The table lists the work function and maximum atomic spin moment of 6 single layers. All values were calculated with revPBE in GPAW. Relaxation of the structures was done beforehand, with PBEsol.

| crystal | work function (eV) | max. spin moment of an atom (μB) |
|---|---|---|
| ZrTiVS6 | 5.65 | 0.9 |
| HfTiVS6 | 5.69 | 0.9 |
| ZrVS4 | 5.68 | 1.0 |
| Fe2TeSe | 4.29 | 1.9 |
| VCrCl6 | 5.75 | 2.7 |
| VCrI6 | 5.14 | 2.8 |

No clear tendency links the work function to the maximum atomic spin moment in these data. Of these crystals, 3 contain sulfur. Their mean maximum atomic spin moment is 0.9 μB. For the others, it is 2.5 μB.